# Computed maximum atomic spin moment and lattice parameter a for crystals with the half-Heusler structure

The table lists maximum atomic spin moment and lattice parameter a for 14 crystals with the half-Heusler structure, all computed with PBEsol in VASP.

| crystal | max. spin moment of an atom (μB) | a (Å) |
|---|---|---|
| CePdBi | 0.9 | 6.7427 |
| LiCeBi | 1.1 | 6.7136 |
| HoPtSb | 3.6 | 6.5350 |
| MgMnBi | 3.5 | 6.4907 |
| TmNiBi | 1.5 | 6.3927 |
| MnPtSn | 3.6 | 6.1183 |
| TmNiAs | 1.5 | 5.9919 |
| MnCoTe | 3.4 | 5.7692 |
| FeNiSb | 2.9 | 5.7626 |
| AlCoPt | 1.7 | 5.7474 |
| CoCuPt | 1.9 | 5.5582 |
| NiCuPt | 0.7 | 5.5479 |
| MnCoSe | 3.4 | 5.5296 |
| AlCoNi | 1.3 | 5.4244 |

There is no clear relation between the maximum atomic spin moment and the lattice parameter a in this table. Mean lattice parameter a: 6.5849 Å for the 4 crystals that contain bismuth, 5.7984 Å for the others.